The table below lists the substitution energy, change in volume per atom, density of states near the Fermi level and distance to the site's neighbours of 8 point defects in crystals that contain tantalum. I calculated all values with r2SCAN in the unnamed plane-wave code.

| crystal | crystal structure | defect | substitution energy (eV) | change in volume (%) | DOS within 0.4 eV of the Fermi level (states/eV per atom) | mean distance to neighbours (Å) |
|---|---|---|---|---|---|---|
| Ta | bcc | Cr-doped, cell of 32 atoms | 0.604 | -1.10 | 1.220 | 2.76 |
| TaNb4N5 | P-6m2 | W-doped, cell of 40 atoms | 1.620 | -0.35 | 0.074 | 2.20 |
| TaC | WC type | Ti-doped, cell of 36 atoms | 0.081 | -0.23 | 0.696 | 2.26 |
| TaWN2 | Pmm2 | Ru-doped, cell of 24 atoms | 2.739 | -0.07 | 0.335 | 2.34 |
| Ta2RuW | P4/mmm | Hf-doped, cell of 32 atoms | -0.174 | 0.43 | 0.454 | 2.80 |
| Hf2Ta3NbC6 | Pm | B-doped, cell of 24 atoms | 0.567 | 0.76 | 0.260 | 2.29 |
| Ta2Ni | I4/mcm | Zn-doped, cell of 24 atoms | 0.962 | 0.83 | 0.837 | 2.63 |
| Ta3NbC4 | Cmmm | Sn-doped, cell of 32 atoms | 5.754 | 1.14 | 0.312 | 2.25 |

I see a tendency for distance to the site's neighbours and density of states near the Fermi level to go up together, with some exceptions. Not every pair fits. The density of states near the Fermi level of Ru-doped TaWN2 is lower than that of Ti-doped TaC (0.335 states/eV per atom against 0.696 states/eV per atom), although the distance to the site's neighbours of Ru-doped TaWN2 is larger (2.34 Å against 2.26 Å).

All defects here are neutral. Their energies refer to atoms exchanged with the pure elements.